Results for crystals that contain nitrogen: longitudinal speed of sound and shear modulus

For this report I calculated the longitudinal speed of sound and shear modulus of 6 crystals that contain nitrogen with MACE-MPA-0+D3(BJ), using MACE, and the results are collected in the table.

| crystal | structure | longitudinal speed of sound (km/s) | shear modulus (GPa) |
|---|---|---|---|
| Si3Ge3N8 | R3 | 9.06 | 118.96 |
| YSc4In2N7 | Cm | 7.67 | 121.67 |
| ZnGa6SiN8 | Pm | 7.21 | 99.78 |
| Ga6As5N | P3m1 | 4.62 | 28.24 |
| Ga6As5N | P31m | 4.53 | 32.32 |
| GePbN2O | Cm | 3.23 | 18.82 |

Crystals with a higher longitudinal speed of sound mostly have a higher shear modulus as well, though this is a tendency and not a strict rule. I noticed at least one case that does not fit. With 9.06 km/s, the longitudinal speed of sound of Si3Ge3N8 is higher than the 7.67 km/s of YSc4In2N7, but the shear modulus of Si3Ge3N8 is lower, at 118.96 GPa against 121.67 GPa.